Calculations with r2SCAN, run in VASP, provide the ionisation energy, mean nearest-neighbour distance, surface energy and minimum direct gap of the 12 films that contain strontium below.

| crystal | crystal structure | film | ionisation energy (eV) | mean nearest-neighbour distance (Å) | surface energy (J/m²) | minimum direct gap (eV) |
|---|---|---|---|---|---|---|
| SrS(001) | rock salt | 17.9 Å | 4.75 | 3.0008 | 0.46 | 2.90 |
| SrCl2(110) | fluorite | 22.0 Å | 6.46 | 2.9856 | 0.33 | 5.36 |
| SrCaPCl(110) | P4/mmm | 9.1 Å | 3.50 | 2.8792 | 0.34 | 1.16 |
| SrMgSe2(110) | P4/mmm | 8.9 Å | 4.70 | 2.8062 | 0.27 | 1.52 |
| Sr3As4(010) | Fdd2 | 8.9 Å | 3.38 | 2.7684 | 0.55 | 0.98 |
| SrBrF(100) | P4/nmm | 4.2 Å | 7.38 | 2.6476 | 0.30 | 5.47 |
| Sr3P4(010) | Fdd2 | 4.3 Å | 3.29 | 2.5783 | 0.61 | 1.62 |
| BaSrO2(11-20) | P-6m2 | 9.1 Å | 2.18 | 2.4894 | 0.91 | 1.30 |
| Sr2PdO3(010) | Immm | 8.0 Å | 3.39 | 2.1692 | 1.24 | 0.36 |
| Sr4MgZnN4(100) | Cmmm | 8.1 Å | 3.21 | 2.1641 | 0.55 | 0.51 |
| Sr2HfSnO6(100) | I4/m | 11.4 Å | 6.32 | 2.1177 | 1.41 | 3.27 |
| Sr2TiSnO6(100) | P4/mbm | 8.5 Å | 6.43 | 2.0390 | 1.28 | 2.83 |

The minimum direct gap and the ionisation energy mostly rise together: a larger minimum direct gap usually comes with a higher ionisation energy. One exception involves BaSrO2(11-20) and Sr2PdO3(010). The minimum direct gap of BaSrO2(11-20) (1.30 eV) exceeds that of Sr2PdO3(010) (0.36 eV), while its ionisation energy (2.18 eV) is lower than that of Sr2PdO3(010) (3.39 eV).